**Elastic constant C11, elastic constant C12, density and formation energy in a set of crystals that contain bromine**

The table lists the elastic constant C11, elastic constant C12, density and formation energy of 13 crystals that contain bromine. All values were calculated with SevenNet-l3i5+D3(BJ) in SevenNet.

| crystal | C11 (GPa) | C12 (GPa) | density (g/cm³) | formation energy (eV/atom) |
|---|---|---|---|---|
| Zn2PBr (P3m1) | 84 | 42.64 | 4.3 | -0.421 |
| Na2InH4BrO4 (P4/nmm) | 43 | 28.19 | 3.2 | -1.380 |
| Li3AgBr4 (R-3m) | 54 | 21.70 | 4.5 | -1.422 |
| RbLiBrCl (R3m) | 25 | 20.50 | 3.3 | -1.873 |
| RbLiIBr (R3m) | 15 | 20.31 | 3.9 | -1.675 |
| Li6CdBr8 (Fm-3m) | 48 | 20.13 | 4.1 | -1.615 |
| K2CdBr2F2 (P4/mmm) | 53 | 16.31 | 3.4 | -2.109 |
| TiPbBr6 (P312) | 21 | 12.81 | 4.7 | -1.272 |
| GePbBr6 (P312) | 18 | 12.44 | 4.7 | -0.841 |
| CsKSI3Br3 (R3m) | 19 | 11.84 | 4.2 | -1.008 |
| Pb2I3Br (P3m1) | 23 | 10.67 | 6.0 | -0.969 |
| SnPbBr6 (P312) | 17 | 10.55 | 4.8 | -0.969 |
| Cs2SI3Br3 (R3m) | 16 | 9.14 | 4.4 | -1.045 |

Zn2PBr has the highest elastic constant C11 in the table, at 84 GPa. RbLiIBr has the lowest, at 15 GPa. The table shows a tendency. The elastic constant C11 mostly grows with the elastic constant C12.

Compare RbLiIBr with Pb2I3Br. The elastic constant C12 is higher for RbLiIBr (20.31 GPa against 10.67 GPa). The elastic constant C11 is lower for RbLiIBr (15 GPa against 23 GPa). This runs against the tendency. The 4 crystals that contain iodine have a mean elastic constant C11 of 18 GPa. The remaining crystals have a mean of 40 GPa.

Calculations of this kind do not show whether these crystals can be made. Some of them exist only on paper.